Calculated change in volume per atom, distance to the site's neighbours and maximum gap near the Fermi level of point defects in crystals that contain oxygen

Calculations with optPBE-vdW in VASP 6.6.1 were carried out for 14 point defects in crystals that contain oxygen, and the resulting change in volume per atom, distance to the site's neighbours and maximum gap near the Fermi level are tabulated below.

| crystal | crystal structure | defect | change in volume (%) | mean distance to neighbours (Å) | max. gap near the Fermi level (eV) |
|---|---|---|---|---|---|
| CaWO4 | I4_1/a | Nb-doped, cell of 24 atoms | -0.4 | 1.88 | 3.731 |
| CaSiO3 | cubic perovskite | Bi-doped, cell of 40 atoms | 9.3 | 2.07 | 3.467 |
| MgO | rock salt | Ge-doped, cell of 54 atoms | 1.9 | 2.26 | 2.846 |
| Li3PO4 | Pmn2_1 | Br-doped, cell of 32 atoms | 8.2 | 2.28 | 2.648 |
| La2O3 | P-3m1 | V-doped, cell of 45 atoms | -0.7 | 2.57 | 2.561 |
| BaAl2O4 | P6_322 | 8.33% Pb | 2.5 | 2.17 | 2.554 |
| SiO2 | I-42d | 12.5% Fe | 1.4 | 1.79 | 2.408 |
| SrO | rock salt | As-doped, cell of 32 atoms | 5.3 | 2.86 | 2.199 |
| ScVO4 | I4_1/a | Bi-doped, cell of 24 atoms | 4.3 | 2.04 | 1.548 |
| SnO2 | P4_2/mnm | Y-doped, cell of 24 atoms | 3.4 | 2.23 | 1.063 |
| WO3 | P4/ncc | Te-doped, cell of 32 atoms | -1.3 | 1.93 | 1.015 |
| Y2ZnNiO6 | R-3 | Cd-doped, cell of 40 atoms | 4.1 | 2.27 | 0.933 |
| ZnO | zinc blende | Cd-doped, cell of 32 atoms | 2.2 | 2.21 | 0.605 |
| GeO2 | Pbcn | Se-doped, cell of 24 atoms | 9.2 | 2.30 | 0.330 |

No clear relation between the distance to the site's neighbours and the maximum gap near the Fermi level can be seen in this table. If Ge-doped MgO is compared with Se-doped GeO2, the values of distance to the site's neighbours, 2.26 Å and 2.30 Å, are seen to be close, while those of maximum gap near the Fermi level, 2.846 eV and 0.330 eV, are not. The largest maximum gap near the Fermi level in the table is found for Nb-doped CaWO4, at 3.731 eV, and the smallest maximum gap near the Fermi level for Se-doped GeO2, at 0.330 eV.